Calculated c-axis product of resistivity and mean free path, density and mean nearest-neighbour distance of crystals that contain aluminium

The following table gives c-axis product of resistivity and mean free path, density and mean nearest-neighbour distance for 11 crystals that contain aluminium. The values were obtained from PBEsol calculations performed with Quantum ESPRESSO 7.5.

| crystal | c-axis product of resistivity and mean free path (×10⁻¹⁶ Ω m²) | density (g/cm³) | mean nearest-neighbour distance (Å) |
|---|---|---|---|
| SrAl2Si2 (P-3m1) | 94.548 | 2.97 | 2.64 |
| TiAl (P-3m1) | 31.711 | 3.79 | 2.77 |
| LaAl4 (I4/mmm) | 10.270 | 3.96 | 2.73 |
| Ti2AlC (R3m) | 84.487 | 4.11 | 2.28 |
| Al3CoCu (P3m1) | 24.139 | 4.90 | 2.41 |
| Al3CoRh (P3m1) | 10.987 | 5.66 | 2.45 |
| AlCu (P4/mmm) | 6.614 | 5.83 | 2.56 |
| AlNi (R-3m) | 6.662 | 5.84 | 2.48 |
| Al3Co2Ag (P4/mmm) | 11.189 | 6.63 | 2.50 |
| TaAlRhRu (P4mm) | 8.996 | 11.91 | 2.61 |
| AlCuPt2 (I-4m2) | 6.597 | 14.43 | 2.65 |

Density and c-axis product of resistivity and mean free path broadly run against each other in this set, with a higher density usually matched by a smaller c-axis product of resistivity and mean free path. The tendency does not hold for Al3CoCu and LaAl4. Although Al3CoCu has a higher density (4.90 g/cm³, against 3.96 g/cm³ for LaAl4), its c-axis product of resistivity and mean free path of 24.139 ×10⁻¹⁶ Ω m² is larger than the 10.270 ×10⁻¹⁶ Ω m² of LaAl4. In terms of c-axis product of resistivity and mean free path, SrAl2Si2 (94.548 ×10⁻¹⁶ Ω m²) and AlCuPt2 (6.597 ×10⁻¹⁶ Ω m²) mark the two ends of the range.